Calculated product of resistivity and mean free path, minimum optical phonon frequency and formation energy for crystals that contain zirconium

For 16 crystals that contain zirconium, the table gives product of resistivity and mean free path, minimum optical phonon frequency and formation energy. Everything in it was computed with PBEsol in the unnamed plane-wave code. The mean atomic mass doesn't come out of the calculations at all. It is fixed by the formula.

| crystal | resistivity × mean free path (×10⁻¹⁶ Ω m²) | min. optical phonon at Γ (cm⁻¹) | formation energy (eV/atom) | mean atomic mass (u) |
|---|---|---|---|---|
| ZrTaAl2 (P4/mmm) | 11.1 | 103.1 | -0.3174 | 82 |
| ZrTaSi2 (P4/mmm) | 13.2 | 84.8 | -0.4012 | 82 |
| Zr2BC (P-3m1) | 11.7 | 217.7 | -0.6016 | 51 |
| ZrMo2CN2 (P3m1) | 9.1 | 103.2 | -0.6252 | 54 |
| Zr3WSi2 (Fmm2) | 14.6 | 113.7 | -0.6634 | 86 |
| ZrNbW2N2 (Amm2) | 11.3 | -36.8 | -0.6755 | 97 |
| ZrHfTa2Si2 (Fmm2) | 14.3 | 115.8 | -0.7137 | 115 |
| ZrNbC2 (P4/mmm) | 10.1 | 221.3 | -0.7783 | 52 |
| Zr3C2 (P-3m1) | 17.4 | 124.6 | -0.8016 | 60 |
| ZrTa2C3 (P-3m1) | 10.0 | 104.3 | -0.8021 | 82 |
| Zr2AlSi2 (Immm) | 15.8 | 131.3 | -0.8218 | 53 |
| ZrHf2C3 (I4/mmm) | 31.9 | 134.2 | -0.9800 | 81 |
| ZrMoN2 (P-6m2) | 13.4 | 134.3 | -1.0365 | 54 |
| ZrTaVN3 (P-6) | 19.1 | 166.0 | -1.2816 | 61 |
| Zr2HfCN2 (P3m1) | 8.8 | 126.2 | -1.6334 | 67 |
| ZrHfN2 (P-6m2) | 13.2 | 155.5 | -1.8694 | 74 |

There is a general tendency for the minimum optical phonon frequency to be lower where the mean atomic mass is higher, with some exceptions. One exception is ZrHf2C3 compared with ZrMo2CN2: the mean atomic mass of ZrHf2C3 is higher (81 u against 54 u), but its minimum optical phonon frequency is higher, at 134.2 cm⁻¹ against 103.2 cm⁻¹. At the top end for minimum optical phonon frequency is ZrNbC2 with 221.3 cm⁻¹. At the bottom is ZrNbW2N2 with -36.8 cm⁻¹. Quick note on reading the table: a negative frequency there is really an imaginary one, and it means the structure is not stable in this form.